The table lists the volume per atom, maximum zone-centre phonon frequency without LO shift and shear modulus of 14 crystals of space group P2/m. All values were calculated with PET-OMat-S in UPET.

```
crystal    volume per atom (Å³)  max. phonon at Γ, no LO shift (cm⁻¹)  shear modulus (GPa)
Zr6CN5                    12.30                                 577.5               138.04
Ni4HCl                    12.11                                 839.2                30.17
ZrNb7N8                   11.21                                 571.4                97.36
MnMoB8                     7.90                                 943.0               217.60
Ge4Te2SeS                 24.25                                 172.4                30.62
HfV3O8                    10.93                                 782.5               107.91
TiNb5                     18.11                                 176.6                19.32
HfNb2VN4                  10.72                                 581.8               120.55
FeNiP4                    13.11                                 482.9                99.22
CrRuB8                     7.74                                 922.8               183.52
CoNiW2Si8                 14.42                                 440.3                67.75
ZnReS4                    17.36                                 364.8                43.19
HfTi2CrN4                  9.99                                 613.4               137.07
Sc2InBN4                  13.27                                1535.7                47.49
```

When the crystals are compared, a higher maximum zone-centre phonon frequency without LO shift is usually matched by a smaller volume per atom. Against this tendency, the volume per atom of Sc2InBN4 (13.27 Å³) is larger than that of HfNb2VN4 (10.72 Å³), although Sc2InBN4 has a higher maximum zone-centre phonon frequency without LO shift (1535.7 cm⁻¹ against 581.8 cm⁻¹). At the top of the range in maximum zone-centre phonon frequency without LO shift stands Sc2InBN4, with 1535.7 cm⁻¹. At the bottom stands Ge4Te2SeS, with 172.4 cm⁻¹. The crystals that contain boron number 3. A mean maximum zone-centre phonon frequency without LO shift of 1133.8 cm⁻¹ is found for them, against 509.3 cm⁻¹ for the rest.